For 8 crystals that contain tantalum, the table gives density, Debye temperature and Young's modulus. The values come from PBEsol calculations that I run in VASP 6.6.1.

```
crystal      structure  density (g/cm³)  elastic Debye temperature (K)  Young's modulus (GPa)
Ta2NbB6           R-3m           10.576                          722.1                  537.5
TaAl5           P6_322            5.466                          462.5                  170.2
BaTaNO2           P4mm            8.708                          461.2                  242.4
KTaO3             Cmmm            6.668                          433.8                  166.4
TaAlCoPt          P4mm           14.026                          388.9                  284.4
BaTaAsO2        P4/mmm            7.991                          386.2                  186.7
TiTaGe2           Amm2            9.631                          296.8                  131.1
Li3TaTe2Se2       Cmm2            3.979                          111.6                   11.7
```

TaAlCoPt has the highest density in the table, 14.026 g/cm³, and Li3TaTe2Se2 the lowest, 3.979 g/cm³. The Young's modulus and the density mostly go together. A higher Young's modulus usually comes with a higher density. TaAl5 and TiTaGe2 go against this: TaAl5 has the higher Young's modulus (170.2 GPa against 131.1 GPa), yet its density is lower, 5.466 g/cm³ against 9.631 g/cm³.

Whether all of these crystals can be made is not something these calculations show, and some exist only on paper.